### Crystals that contain indium and their calculated volume per atom, elastic constant C33, formation energy and Poisson's ratio

The table gives the volume per atom, elastic constant C33, formation energy and Poisson's ratio calculated for 7 crystals that contain indium. The calculations were performed with the unnamed plane-wave code at the r2SCAN level.

<table>
<tr><th>crystal</th><th>volume per atom (Å³)</th><th>C33 (GPa)</th><th>formation energy (eV/atom)</th><th>Poisson's ratio</th></tr>
<tr><td>In2HgTe4 (I-42m)</td><td>36.039</td><td>36.6</td><td>-0.408</td><td>0.275</td></tr>
<tr><td>AlGaInSb3 (P6_3mc)</td><td>31.123</td><td>110.1</td><td>-0.213</td><td>0.264</td></tr>
<tr><td>AlGaInAs3 (P6_3mc)</td><td>24.650</td><td>147.5</td><td>-0.454</td><td>0.263</td></tr>
<tr><td>AlGaInP3 (P6_3mc)</td><td>22.128</td><td>175.6</td><td>-0.508</td><td>0.264</td></tr>
<tr><td>In6AsN5 (P31m)</td><td>17.249</td><td>206.4</td><td>-0.065</td><td>0.321</td></tr>
<tr><td>MgGaInO4 (R3m)</td><td>11.607</td><td>253.1</td><td>-2.252</td><td>0.325</td></tr>
<tr><td>Y2InN3 (P-3m1)</td><td>13.939</td><td>324.2</td><td>-1.298</td><td>0.261</td></tr>
</table>

The Poisson's ratio does not vary in any systematic way with the volume per atom for these crystals. Down the group, the Poisson's ratio varies without a consistent direction: AlGaInP3 0.264, AlGaInAs3 0.263, AlGaInSb3 0.264. The Poisson's ratio ranges from 0.261 for Y2InN3 to 0.325 for MgGaInO4.

Whether all of these crystals can actually be prepared is not shown by calculations of this type, and some of them exist only as theoretical structures.